# Calculated shortest interatomic distance and volume per atom of crystals of two elements

Listed below are the shortest interatomic distance and volume per atom of 10 crystals of two elements, each computed at the PBEsol level with the unnamed plane-wave code.

```
crystal    structure  shortest distance (Å)  volume per atom (Å³)
FeB             Cmcm                   1.82                  7.73
Co2N            Pnnm                   1.85                  8.81
FeNi3     Cu3Au type                   2.47                 10.62
W2C             Pnnm                   2.10                 12.29
V3Ga           Pm-3n                   2.36                 13.17
BeS         wurtzite                   2.09                 14.18
V2Ga5         P4/mbm                   2.61                 14.81
TiP         P6_3/mmc                   2.41                 14.99
SiS2            Ibam                   2.14                 26.13
InAs     zinc blende                   2.64                 28.20
```

When the crystals were compared pairwise, the one with the larger shortest interatomic distance usually also had the larger volume per atom. The trend was broken by FeNi3 and BeS: although the shortest interatomic distance was larger for FeNi3 (2.47 Å) than for BeS (2.09 Å), the volume per atom of FeNi3 was smaller, at 10.62 Å³ against 14.18 Å³. V2Ga5 and SiS2 were also an exception: V2Ga5 had the larger shortest interatomic distance (2.61 Å against 2.14 Å), yet its volume per atom was smaller than that of SiS2 (14.81 Å³ against 26.13 Å³). The shortest interatomic distance ranged from 1.82 Å for FeB to 2.64 Å for InAs. A similar shortest interatomic distance did not imply a similar volume per atom: V2Ga5 (2.61 Å) and InAs (2.64 Å) had values of volume per atom of 14.81 Å³ and 28.20 Å³, respectively.